# Results for films that contain phosphorus: band gap, mean nearest-neighbour distance, work function and surface energy

This table collects 8 films that contain phosphorus. Their band gap, mean nearest-neighbour distance, work function and surface energy were calculated with GPAW at the PBEsol level.

| crystal | crystal structure | film | band gap (eV) | mean nearest-neighbour distance (Å) | work function (eV) | surface energy (J/m²) |
|---|---|---|---|---|---|---|
| InSb2P3(11-20) | P-6m2 | 9.2 Å | 0.00 | 2.499 | 4.4 | 0.3 |
| Ba2P(10-11) | R-3m | 15.6 Å | 0.00 | 3.090 | 2.0 | 0.4 |
| In3SbP2(010) | Imm2 | 6.5 Å | 0.00 | 2.582 | 4.6 | 0.7 |
| NiSi2P3(010) | Imm2 | 11.1 Å | 0.00 | 2.240 | 5.5 | 0.9 |
| B3AsP2(11-20) | P3m1 | 4.9 Å | 0.00 | 1.940 | 5.7 | 2.0 |
| WP(100) | Pnma | 5.7 Å | 0.00 | 2.428 | 5.1 | 2.5 |
| TaNbAsP(010) | Cm | 6.7 Å | 0.00 | 2.478 | 4.7 | 2.7 |
| MoP(11-20) | WC type | 9.6 Å | 0.00 | 2.407 | 4.6 | 2.7 |

Of all entries, B3AsP2(11-20) has the smallest mean nearest-neighbour distance and Ba2P(10-11) the largest, at 1.940 Å and 3.090 Å respectively. On the whole, work function and mean nearest-neighbour distance move in opposite directions here: a larger work function usually comes with a smaller mean nearest-neighbour distance. An example that goes the other way: the work function of TaNbAsP(010) (4.7 eV) is larger than that of MoP(11-20) (4.6 eV), and still TaNbAsP(010) has a larger mean nearest-neighbour distance, 2.478 Å compared with 2.407 Å.